# Values of elastic constant C44 and Young's modulus for crystals that contain gallium

Listed are 6 crystals that contain gallium with their elastic constant C44 and Young's modulus, each calculated with PET-MAD-S 1.6 in UPET.

| crystal | structure | C44 (GPa) | Young's modulus (GPa) |
|---|---|---|---|
| YScGaN3 | P3m1 | 85.5 | 219 |
| ScGaO3 | R3 | 58.5 | 214 |
| Al3Ga4As4P3 | R3m | 37.9 | 107 |
| Ba2VGaO6 | Fm-3m | 134.9 | 260 |
| Sc4AlGa3N8 | P-4 | 85.1 | 166 |
| GaInSbAs | R3m | 24.9 | 71 |

As a tendency, crystals whose elastic constant C44 is higher also have a higher Young's modulus. The tendency does not hold for Sc4AlGa3N8 and ScGaO3: the elastic constant C44 of Sc4AlGa3N8 is higher (85.1 GPa against 58.5 GPa), but its Young's modulus, 166 GPa, is lower than that of ScGaO3, 214 GPa. Of the crystals listed, Ba2VGaO6 has the highest Young's modulus, at 260 GPa, and GaInSbAs the lowest Young's modulus, at 71 GPa.